**Maximum zone-centre phonon frequency without LO shift and volume per atom computed for crystals of space group Amm2 that contain sulfur**

Calculations with PET-OMat-S in UPET were carried out for 14 crystals of space group Amm2 that contain sulfur, and the resulting maximum zone-centre phonon frequency without LO shift and volume per atom are tabulated below.

```
crystal       max. phonon at Γ, no LO shift (cm⁻¹)  volume per atom (Å³)
Li12Sc4SO11                                 671.34                  12.1
Cu3CS                                       572.21                  12.2
Ta2SN                                       654.04                  14.2
Ta2SiS                                      467.27                  16.7
TaCuS3                                      385.91                  18.1
Na5LiS6                                     466.77                  22.0
AuBiS2                                      222.84                  22.3
MgZn2CdS4                                   331.39                  22.3
LiBiS2                                      362.78                  22.8
Cd3NiS4                                     295.72                  23.5
TaNbS5                                      389.72                  25.0
ZrTiPb2S6                                   383.41                  25.2
Zn2Cd2TeSeS2                                253.29                  26.2
Ga2In6Te7S                                  277.36                  31.8
```

The volume per atom mostly decreases as the maximum zone-centre phonon frequency without LO shift increases. An exception is ZrTiPb2S6: its maximum zone-centre phonon frequency without LO shift is higher than that of AuBiS2 (383.41 cm⁻¹ against 222.84 cm⁻¹), yet its volume per atom is larger (25.2 Å³ against 22.3 Å³). A maximum zone-centre phonon frequency without LO shift of 671.34 cm⁻¹ is calculated for Li12Sc4SO11, the highest value in the table. The lowest, 222.84 cm⁻¹, belongs to AuBiS2.